## Computed effective electron mass, band gap and effective hole mass of crystals of space group R3 that contain nitrogen

The table lists 7 crystals of space group R3 that contain nitrogen together with their effective electron mass, band gap and effective hole mass, calculated with PBEsol in VASP.

```
crystal   electron mass (mₑ)  band gap (eV)  hole mass (mₑ)
ScIn5N6                0.100            0.6            0.31
Sc2AlN3                0.593            1.3            0.45
Ga5InN6                0.138            1.4            0.39
Ti3Si3N8               1.615            1.6            1.60
AlGa5N6                0.198            2.3            0.47
AlGa2N3                0.219            2.6            0.52
Al5GaN6                0.283            3.7            0.68
```

The effective electron mass and the effective hole mass tend to rise together across the table. A counterexample is provided by Sc2AlN3 and AlGa2N3. The effective electron mass is 0.593 mₑ for Sc2AlN3 and 0.219 mₑ for AlGa2N3, so that of Sc2AlN3 is larger. The effective hole mass is 0.45 mₑ for Sc2AlN3 and 0.52 mₑ for AlGa2N3, so that of Sc2AlN3 is smaller. The mean effective electron mass is 0.209 mₑ over the 4 crystals that contain gallium and 0.769 mₑ over the remaining ones. The largest effective electron mass in the table belongs to Ti3Si3N8, with 1.615 mₑ, and the smallest to ScIn5N6, with 0.100 mₑ.

The band gaps obtained with PBEsol are, as a rule, underestimated relative to measurement.